**Calculated density, formation energy and mean nearest-neighbour distance of crystals that contain germanium**

Calculations with PBE in the unnamed code were made for 17 crystals that contain germanium, and the density, formation energy and mean nearest-neighbour distance obtained from them are listed below.

```
crystal,density (g/cm³),formation energy (eV/atom),mean nearest-neighbour distance (Å)
SiGe3O8 (P3),2.939,-1.8508,1.6979
TaGeC2 (P3m1),8.698,0.2078,2.0332
MgCd2GeO4 (P3m1),5.271,-1.3216,2.0545
SiGeSn4C4 (I-4),6.105,0.6088,2.1151
Ta2Si4Ge5C (P3m1),6.766,0.4468,2.3380
V2CoNiSiGe (I2_12_12_1),6.400,-0.3692,2.3487
Co2Pd2SiGe (Pm),9.068,-0.3671,2.3536
Co3RuSiGe (Pm),8.851,-0.2403,2.3594
CoNiSiGe (P2_1),7.591,-0.3218,2.3688
Co3PtSi3Ge (R3),8.995,-0.4023,2.3817
Li4Ge2Se5S (P1),3.506,-0.8025,2.4063
SiGe (P3m1),3.805,0.0257,2.4158
Pt8Si3Ge (P4/mmm),14.736,-0.6331,2.4958
SiGe3Sn2 (P3m1),4.928,0.1176,2.5517
ScGaGeSe4 (I-4m2),5.149,-0.6998,2.6900
Ge3Sb2Te3Se3 (C2/m),5.791,-0.0852,2.8492
Ge3Pb3Te5S (Pmmm),6.832,-0.1509,3.0815
```

The largest mean nearest-neighbour distance in the table was that of Ge3Pb3Te5S, 3.0815 Å, and the smallest was that of SiGe3O8, 1.6979 Å. Across these crystals, the mean nearest-neighbour distance did not follow the formation energy in any recognisable way.